# Films with (11-20) faces that contain nitrogen: mean nearest-neighbour distance and surface energy

The table lists the mean nearest-neighbour distance and surface energy of 16 films with (11-20) faces that contain nitrogen. All values were calculated with PET-OMAD-S in UPET.

| crystal | crystal structure | film | mean nearest-neighbour distance (Å) | surface energy (J/m²) |
|---|---|---|---|---|
| Zr4C3N(11-20) | R-3m | 5.0 Å | 2.243 | 3.528 |
| Mo2N(11-20) | R-3m | 5.8 Å | 2.006 | 3.159 |
| Nb2CN(11-20) | R-3m | 9.5 Å | 2.123 | 2.805 |
| TaNbN(11-20) | P3m1 | 6.2 Å | 2.074 | 2.763 |
| NbMo2CN2(11-20) | P3m1 | 7.3 Å | 2.080 | 2.725 |
| TaWN2(11-20) | P-6m2 | 5.8 Å | 2.076 | 2.393 |
| GaAlN2(11-20) | P3m1 | 4.8 Å | 1.843 | 2.148 |
| MoN(11-20) | WC type | 7.1 Å | 2.096 | 2.104 |
| WMoN2(11-20) | P-6m2 | 8.5 Å | 2.096 | 2.036 |
| YInN2(11-20) | R-3m | 3.4 Å | 2.134 | 1.533 |
| ScAlN2(11-20) | R3m | 11.5 Å | 1.919 | 1.447 |
| Ga2PN(11-20) | R3m | 7.0 Å | 2.010 | 0.601 |
| In3P2N(11-20) | P3m1 | 7.9 Å | 2.317 | 0.553 |
| In2AsN(11-20) | R3m | 7.7 Å | 2.248 | 0.379 |
| In4As3N(11-20) | R3m | 4.1 Å | 2.402 | 0.336 |
| B2PN(11-20) | P3m1 | 7.2 Å | 1.626 | 0.303 |

No clear trend links the mean nearest-neighbour distance to the surface energy here. In mean nearest-neighbour distance, Mo2N(11-20) and Ga2PN(11-20) are almost the same, with 2.006 Å and 2.010 Å. In surface energy, they differ markedly, with 3.159 J/m² and 0.601 J/m².

Of all crystals listed, Zr4C3N(11-20) has the highest surface energy (3.528 J/m²). B2PN(11-20) has the lowest surface energy (0.303 J/m²). Splitting the table helps here. The 3 crystals that contain phosphorus average 0.486 J/m² in surface energy, and the rest average 2.104 J/m².